**Volume per atom and band gap of crystals that contain niobium**

This table lists the volume per atom and band gap of 6 crystals that contain niobium, calculated with vdW-DF2 in SIESTA 5.4.2.

```
crystal     structure  volume per atom (Å³)  band gap (eV)
Li2TaNbO6          R3                  11.3           3.29
LiNbO3            R3c                  11.4           3.22
NaNbO3            R3c                  12.8           2.73
TaNbO5         Pmc2_1                  17.6           2.55
NbVO4            Cmmm                  11.8           0.00
BaSrHfNbO6       Pmmm                  14.9           0.00
```

The volume per atom and the band gap broadly move in opposite directions: where the volume per atom is larger, the band gap is usually smaller. TaNbO5 and NbVO4 run against the tendency: with a volume per atom of 17.6 Å³ against 11.8 Å³, TaNbO5 has the larger volume per atom, whereas its band gap, 2.55 eV against 0.00 eV, is larger.